The table lists the density, lattice parameter a and band gap of 6 crystals with the zinc-blende structure, calculated with r2SCAN+D3(BJ)+SOC in the unnamed code. Mean atomic masses are obtained from the formula and are not results of the calculations.

```
crystal  density (g/cm³)  a (Å)  mean atomic mass (u)  band gap (eV)
HgTe               7.903   6.51                   164            0.0
ZnTe               5.710   6.08                    96            1.6
AgBr               5.238   6.20                    94            1.4
ZnSe               5.360   5.63                    72            1.8
ZnS                4.198   5.36                    49            2.8
ZnO                5.785   4.54                    41            1.1
```

The density spans from 4.198 g/cm³ for ZnS to 7.903 g/cm³ for HgTe. Where the density is higher, the band gap is usually smaller. The trend does not hold for ZnTe and AgBr. Although the density of ZnTe is higher (5.710 g/cm³ compared with 5.238 g/cm³), its band gap is larger, at 1.6 eV against 1.4 eV. In the series ZnO 5.785 g/cm³, ZnS 4.198 g/cm³, ZnSe 5.360 g/cm³, ZnTe 5.710 g/cm³, the density does not change in one direction down the group.